# Computed maximum zone-centre phonon frequency without LO shift, longitudinal speed of sound and elastic constant C12 of crystals that contain lithium

We calculated maximum zone-centre phonon frequency without LO shift, longitudinal speed of sound and elastic constant C12 for 12 crystals that contain lithium with PBEsol in VASP, and the results are collected in the table below.

| crystal | max. phonon at Γ, no LO shift (cm⁻¹) | longitudinal speed of sound (km/s) | C12 (GPa) |
|---|---|---|---|
| CaLiH3 (cubic perovskite) | 1267.4 | 8.4 | 7.50 |
| Li7VO6 (R3) | 700.3 | 7.9 | 76.96 |
| LiGaC (half-Heusler) | 541.9 | 7.8 | 22.48 |
| LiZnN (half-Heusler) | 482.7 | 7.1 | 43.54 |
| KLi2AsO4 (I-42m) | 774.7 | 5.6 | 48.47 |
| KLiS (P4/nmm) | 410.4 | 5.2 | 12.18 |
| Li2CuGe (F-43m) | 438.3 | 5.2 | 51.75 |
| LiBeSb (P4/nmm) | 490.9 | 4.1 | 7.76 |
| Li2Ag (P6/mmm) | 408.3 | 3.6 | 26.27 |
| Li2CuPb (F-43m) | 358.9 | 3.5 | 42.32 |
| LiGd (CsCl type) | 317.9 | 3.0 | 21.79 |
| Li3TaS4 (P-43m) | 456.2 | 2.8 | 1.37 |

Sorting by maximum zone-centre phonon frequency without LO shift mostly sorts by longitudinal speed of sound as well: crystals with a higher maximum zone-centre phonon frequency without LO shift generally show a higher longitudinal speed of sound. Li3TaS4 and Li2Ag are a case where it does not hold. Li3TaS4 has 456.2 cm⁻¹ for maximum zone-centre phonon frequency without LO shift and Li2Ag has 408.3 cm⁻¹, yet the longitudinal speed of sound of Li3TaS4 is lower, at 2.8 km/s against 3.6 km/s.